Computed minimum direct gap, ionisation energy and electron affinity for a set of films with (11-20) faces

We calculated the minimum direct gap, ionisation energy and electron affinity of 13 films with (11-20) faces at the LDA level with CP2K. The values are listed in the table below. The structures employed here were taken from earlier relaxations performed with r2SCAN.

| crystal | crystal structure | film | minimum direct gap (eV) | ionisation energy (eV) | electron affinity (eV) |
|---|---|---|---|---|---|
| LaSeF(11-20) | P6_3/mmc | 6.3 Å | 1.8 | 4.8 | 3.034 |
| AlBN2(11-20) | P3m1 | 4.3 Å | 1.9 | 5.2 | 3.355 |
| MgTe(11-20) | wurtzite | 6.8 Å | 2.6 | 6.1 | 3.509 |
| Al2O3(11-20) | R3m | 7.5 Å | 3.3 | 6.9 | 3.674 |
| Mg3Se2S(11-20) | P3m1 | 8.3 Å | 2.7 | 6.4 | 3.676 |
| GaAlN2(11-20) | R3m | 9.4 Å | 2.1 | 5.9 | 3.869 |
| Mg2PCl(11-20) | P-6m2 | 6.7 Å | 1.4 | 5.1 | 3.880 |
| GaAlP2(11-20) | P3m1 | 7.7 Å | 1.9 | 5.8 | 3.985 |
| Cd5Te4S(11-20) | R3m | 6.8 Å | 1.5 | 5.5 | 4.083 |
| Zn2CdSe3(11-20) | P3m1 | 6.1 Å | 1.7 | 5.8 | 4.104 |
| Al3Ga2As5(11-20) | R3m | 6.0 Å | 0.5 | 5.3 | 4.968 |
| GaAgO2(11-20) | R-3m | 9.0 Å | 0.6 | 5.7 | 5.027 |
| La2ZnNiO6(11-20) | R-3 | 5.5 Å | 0.2 | 6.3 | 6.045 |

On the whole, the electron affinity tends to be smaller where the minimum direct gap is larger. Mg3Se2S(11-20) and LaSeF(11-20) provide a counterexample. The minimum direct gap of Mg3Se2S(11-20) is larger (2.7 eV against 1.8 eV), but the electron affinity of Mg3Se2S(11-20) is larger (3.676 eV against 3.034 eV).